# Mean nearest-neighbour distance and density across crystals with the rock-salt structure

We ran HSE06 in VASP on 9 crystals with the rock-salt structure. What came out is the mean nearest-neighbour distance and density you see in the table. The mean atomic mass is just the formula, worked out. No calculation needed.

```
crystal  mean nearest-neighbour distance (Å)  density (g/cm³)  mean atomic mass (u)
ZnS                                   2.5368              5.0                  48.7
GaP                                   2.5553              5.0                  50.3
ScSe                                  2.7191              5.1                  62.0
MgSe                                  2.7281              4.2                  51.6
PdTe                                  2.7696              9.1                 117.0
ZnTe                                  2.8677              6.8                  96.5
SnSe                                  3.0042              6.1                  98.8
HgTe                                  3.0365              9.7                 164.1
TlCl                                  3.2563              5.8                 119.9
```

The mean nearest-neighbour distance runs from 2.5368 Å for ZnS up to 3.2563 Å for TlCl. Put the mean nearest-neighbour distance next to the mean atomic mass. Mostly, when one goes up, so does the other. The trend isn't perfect. Compare MgSe with ScSe. Mean nearest-neighbour distance: 2.7281 Å and 2.7191 Å. Mean atomic mass: 51.6 u and 62.0 u. So MgSe has the larger mean nearest-neighbour distance, but its mean atomic mass is lower.